**Computed formation energy, mean nearest-neighbour distance and Debye temperature of crystals that contain aluminium**

This table holds the formation energy, mean nearest-neighbour distance and Debye temperature that I calculated for 15 crystals that contain aluminium. The calculations were done with MACE-MPA-0 in MACE.

```
crystal        structure  formation energy (eV/atom)  mean nearest-neighbour distance (Å)  elastic Debye temperature (K)
Na2AlInSi4O12         C2                     −2.7153                                 1.75                          611.1
AlGaCu2O4          P-3m1                     −1.8271                                 1.90                          514.1
Al3GaIn4O12           R3                     −2.2209                                 1.99                          553.2
Al4P3N              Amm2                     −0.6700                                 2.16                          535.5
AlGaFe2           P4/mmm                     −0.1948                                 2.50                          424.6
Al2CoRh           P4/mmm                     −0.8266                                 2.52                          553.5
Al5CoIr               Cm                     −0.3560                                 2.53                          360.7
AlGaIn2As4         P-42m                     −0.3112                                 2.55                          254.2
Al3NiIrRu           P4mm                     −0.7832                                 2.55                          482.6
Ta2Al3Cu            R-3m                     −0.3059                                 2.61                          443.1
Ti2MnAl2FePt2      P-4m2                     −0.7024                                 2.61                          346.6
Al4CuAg             I422                     −0.0237                                 2.64                          307.6
Al2Ni2CuAg5           Pm                      0.1190                                 2.66                          258.3
TiAlPt2           P4/mmm                     −0.9774                                 2.67                          330.1
Nb2AlGa5            Cmmm                     −0.3333                                 2.67                          472.5
```

I find the highest Debye temperature for Na2AlInSi4O12 (611.1 K) and the lowest for AlGaIn2As4 (254.2 K). On the whole, a higher Debye temperature goes with a smaller mean nearest-neighbour distance in this table. Nb2AlGa5 and AlGaIn2As4 are an exception. Nb2AlGa5 has the higher Debye temperature (472.5 K against 254.2 K). Yet its mean nearest-neighbour distance is larger, at 2.67 Å against 2.55 Å. For the 3 crystals that contain oxygen, the Debye temperature averages 559.5 K. For all other crystals in the table it averages 397.4 K.